## Maximum zone-centre phonon frequency without LO shift and Poisson's ratio of crystals that contain germanium

Calculations with MACE-MPA-0 in MACE gave the maximum zone-centre phonon frequency without LO shift and Poisson's ratio of the 12 crystals that contain germanium listed here.

| crystal | structure | max. phonon at Γ, no LO shift (cm⁻¹) | Poisson's ratio |
|---|---|---|---|
| HfSi2Ge3N8 | Pm | 860.27 | 0.36 |
| HfGeO4 | Pc | 740.46 | 0.30 |
| Ge3Sn3N8 | Imm2 | 724.33 | 0.28 |
| Hf2GeN4 | P2_1/m | 673.95 | 0.30 |
| SiGe | R-3m | 401.27 | 0.25 |
| WMo2Si5Ge | Cm | 383.22 | 0.22 |
| Si5Ge9 | R3m | 375.43 | 0.26 |
| Si5GePb2 | Cm | 367.42 | 0.36 |
| AlCo4Ge3 | R3 | 356.71 | 0.27 |
| GeSeS | I2_12_12_1 | 336.60 | 0.24 |
| Co4PtGe | P-6m2 | 259.47 | 0.39 |
| LaMoGe3 | P6_3/mmc | 256.49 | 0.30 |

No clear relation between the Poisson's ratio and the maximum zone-centre phonon frequency without LO shift appeared in this table.